For each of 7 films with (110) faces the table gives ionisation energy, band gap and electron affinity from HSE06@PBE calculations run in GPAW 26.7.0. The calculations use structures relaxed previously with PBEsol.

| crystal | crystal structure | film | ionisation energy (eV) | band gap (eV) | electron affinity (eV) |
|---|---|---|---|---|---|
| Mg3Zn2O5(110) | – | 7 Å, Zn at the surface | 7.10 | 2.65 | 4.45 |
| NaBr(110) | rock salt | 16.7 Å | 6.82 | 4.82 | 2.00 |
| InAlN2(110) | I-42d | 8.3 Å | 6.08 | 1.99 | 4.09 |
| TlBr(110) | rock salt | 18.6 Å | 5.69 | 2.86 | 2.83 |
| ZnTe(110) | zinc blende | 6.4 Å | 5.69 | 2.21 | 3.47 |
| CdTe(110) | – | 9 Å, Te at the surface | 5.68 | 2.15 | 3.53 |
| Si(110) | diamond | 3.8 Å, H-capped | 5.52 | 2.87 | 2.65 |

On the whole, the band gap is smaller for crystals whose electron affinity is larger. Not every pair fits. Although the electron affinity of Mg3Zn2O5(110) is larger than that of CdTe(110) (4.45 eV, 3.53 eV), its band gap, 2.65 eV, is larger than the 2.15 eV of CdTe(110). NaBr(110) has the largest band gap in the table (4.82 eV), and InAlN2(110) has the smallest band gap (1.99 eV).